**Crystals of space group Amm2, minimum direct gap, formation energy and mean nearest-neighbour distance**

For 16 crystals of space group Amm2 I calculated the minimum direct gap, formation energy and mean nearest-neighbour distance with r2SCAN, using VASP. The results are in the table below. Whether these crystals can all be made is outside what the calculations show, and a few of them exist only on paper.

```
crystal       minimum direct gap (eV)  formation energy (eV/atom)  mean nearest-neighbour distance (Å)
MgSiSb2O8                        1.78                      -1.766                                1.832
K3Ta2NbB2O12                     2.95                      -2.861                                1.841
HfTiAl4O10                       3.74                      -3.416                                1.863
ZrTiGe2O6                        2.74                      -2.448                                1.895
Al5GaN6                          3.42                      -1.370                                1.897
HfTiGe2O6                        2.73                      -2.489                                1.898
ScTaGe2O6                        3.54                      -2.466                                1.917
Li8ZrSnO8                        3.92                      -2.361                                1.939
Zr2HfTiO8                        3.34                      -3.638                                2.004
K3TaNb2O9                        2.82                      -2.868                                2.088
Ba3Ti2SnO9                       3.23                      -3.136                                2.110
Be3CdSeS3                        2.27                      -0.898                                2.213
HfCd2Cu4SnS8                     0.73                      -0.724                                2.356
AlGa3As3P                        1.38                      -0.506                                2.411
Al4SbAs3                         1.14                      -0.504                                2.486
Cd4TeSeS2                        0.75                      -0.694                                2.604
```

On the whole, minimum direct gap falls as formation energy rises in this table, with some exceptions. One exception is Al5GaN6: its formation energy is higher than that of HfTiGe2O6 (-1.370 eV/atom against -2.489 eV/atom), yet its minimum direct gap is larger (3.42 eV against 2.73 eV). Of all entries, Al4SbAs3 has the highest formation energy, at -0.504 eV/atom, and Zr2HfTiO8 has the lowest, at -3.638 eV/atom.